We ran MACE-MPA-0+D3(BJ) calculations in MACE for 12 crystals of four elements. The table shows the resulting maximum zone-centre phonon frequency without LO shift and minimum optical phonon frequency.

```
crystal,structure,"max. phonon at Γ, no LO shift (cm⁻¹)",min. optical phonon at Γ (cm⁻¹)
Cs2Sn2Br3Cl3,P-4m2,224.78,-59.3
Sr2HfSnO6,I4/m,764.89,-74.3
MgSiAs2O8,Amm2,965.70,115.4
BiAsTe2S,R3m,234.67,41.1
Ba2CaTi3O9,P4/mmm,832.28,-152.8
ZnCdSnO4,Pmma,652.17,46.5
ZrHfPb2O6,Pm,725.87,-58.5
BaAl2SnO6,R32,739.91,-219.8
ZnCd4TeSe4,R3m,213.48,20.1
Sr3ZrTi2O9,Cmmm,835.88,-199.3
Si2Ge3SnN8,Pm,939.68,87.8
Sb3AsTe5Se,Cm,166.05,-55.0
```

We find no clear link between minimum optical phonon frequency and maximum zone-centre phonon frequency without LO shift in this data. MgSiAs2O8 has the highest maximum zone-centre phonon frequency without LO shift in the table, with 965.70 cm⁻¹. Sb3AsTe5Se has the lowest maximum zone-centre phonon frequency without LO shift, with 166.05 cm⁻¹.

Take the 3 crystals that contain tellurium. On average, their maximum zone-centre phonon frequency without LO shift is 204.73 cm⁻¹. The other crystals average 742.35 cm⁻¹. Similar minimum optical phonon frequency does not mean similar maximum zone-centre phonon frequency without LO shift. Cs2Sn2Br3Cl3 has -59.3 cm⁻¹ and ZrHfPb2O6 has -58.5 cm⁻¹. But the maximum zone-centre phonon frequency without LO shift is 224.78 cm⁻¹ for Cs2Sn2Br3Cl3 and 725.87 cm⁻¹ for ZrHfPb2O6.

A negative number in this table stands for an imaginary frequency. It means the structure is not stable in this form.